Surface energy and mean nearest-neighbour distance across films that contain titanium, computed values

The values in the table are computed ones: the surface energy and mean nearest-neighbour distance of 14 films that contain titanium, from MEAM runs in LAMMPS 22 Jul 2025.

```
crystal          crystal structure    film  surface energy (J/m²)  mean nearest-neighbour distance (Å)
TiAl3Ni2(10-10)              P-3m1   4.8 Å                   1.40                                2.543
TiAl2Ni(100)                I4/mmm   6.5 Å                   1.30                                2.628
TiN(001)                 rock salt  18.8 Å                   1.30                                2.096
TiAl2(010)                    Cmmm  12.2 Å                   1.93                                2.840
TiAlN2(11-20)                 R-3m   5.8 Å                   2.58                                2.016
Ti3Pd5(110)                 P4/mmm   4.7 Å                   1.88                                2.734
Ti2Pd(100)                  I4/mmm   6.2 Å                   2.79                                2.660
TiAl(11-20)                WC type   5.8 Å                   1.80                                2.745
Ti2Pd3(001)                   Cmcm   4.6 Å                   1.96                                2.729
TiAlNi2(110)               Heusler   6.2 Å                   2.01                                2.486
TiAl3(100)                  I4/mmm  11.5 Å                   1.50                                2.830
TiPt3(111)              Cu3Au type  13.5 Å                   2.22                                2.775
TiPt(100)                     Pmma   6.9 Å                   2.52                                2.777
TiCo3(111)              Cu3Au type   6.1 Å                   2.38                                2.470
```

Knowing the mean nearest-neighbour distance of a crystal in this table tells you little about its surface energy. TiAl2Ni(100) and Ti2Pd(100) have almost the same mean nearest-neighbour distance, 2.628 Å and 2.660 Å, but their surface energy differs clearly, 1.30 J/m² against 2.79 J/m². Of the crystals in the table, 3 contain nickel. Their mean surface energy is 1.57 J/m², while the others have a mean of 2.08 J/m².